**Calculated volume per atom, formation energy, band gap and lattice parameter b of crystals of space group Pm that contain nitrogen**

This entry gives the calculated volume per atom, formation energy, band gap and lattice parameter b for 9 crystals of space group Pm that contain nitrogen, obtained with LDA in CP2K.

| crystal | volume per atom (Å³) | formation energy (eV/atom) | band gap (eV) | b (Å) |
|---|---|---|---|---|
| Al6As4PN | 19.395 | -0.584 | 0.00 | 3.799 |
| YAlGa3In3N8 | 13.292 | -0.737 | 0.80 | 3.349 |
| MgScGaSnN4 | 13.034 | -0.950 | 1.44 | 3.339 |
| Al2Ga2AsN3 | 13.062 | -0.757 | 0.00 | 3.319 |
| SiGe4SnN8 | 12.193 | -0.501 | 2.52 | 3.072 |
| Si3GeSn2N8 | 12.161 | -0.737 | 2.48 | 3.069 |
| Si3Ge3N8 | 11.043 | -0.974 | 3.84 | 2.964 |
| Si3Ge2CN8 | 10.031 | -0.765 | 1.69 | 2.881 |
| Al3BSb2N2 | 15.954 | -0.467 | 0.00 | 2.843 |

Crystals with a larger volume per atom tend to have a smaller band gap, though not in every case. SiGe4SnN8 runs against this trend. Its volume per atom is larger than that of Si3Ge2CN8 (12.193 Å³ against 10.031 Å³), yet its band gap is larger (2.52 eV against 1.69 eV).

As a rule, LDA yields band gaps that are smaller than measured.